This table contains change in volume per atom and density of states near the Fermi level of 13 point defects in crystals that contain tungsten. The values come from r2SCAN+SOC calculations run in the unnamed plane-wave code.

| crystal | crystal structure | defect | change in volume (%) | DOS within 0.4 eV of the Fermi level (states/eV per atom) |
|---|---|---|---|---|
| Ti3WC4 | R-3m | Zr-doped, cell of 32 atoms | 1.83 | 0.26 |
| VCo2WSi2 | Pmc2_1 | 25% Ni | 0.43 | 0.66 |
| WSiGe | I4mm | 20% In | 4.29 | 0.26 |
| W | bcc | Pd-doped, cell of 32 atoms | -0.13 | 0.45 |
| TaW2Mo2C5 | P3m1 | 16.7% Mn | -1.39 | 0.26 |
| WSi4C5 | R3m | V-doped, cell of 40 atoms | -0.50 | 0.20 |
| W2B | I4/mcm | Al-doped, cell of 24 atoms | 2.93 | 0.50 |
| WSi2 | I4/mmm | Pt-doped, cell of 48 atoms | 0.48 | 0.12 |
| Ti3WSi8 | Amm2 | Ge-doped, cell of 36 atoms | 0.66 | 0.38 |
| HfWN2 | P-6m2 | 25% Zr | 0.50 | 0.14 |
| Ta15W | Pm-3m | Nb-doped, cell of 32 atoms | -0.02 | 1.23 |
| WN | WC type | 25% F | 7.53 | 0.41 |
| WB2 | P6_3/mmc | 3.12% Ga | 2.63 | 0.27 |

Within this set, change in volume per atom does not follow density of states near the Fermi level in any clear way. The highest density of states near the Fermi level in the table belongs to Nb-doped Ta15W (1.23 states/eV per atom), the lowest to Pt-doped WSi2 (0.12 states/eV per atom).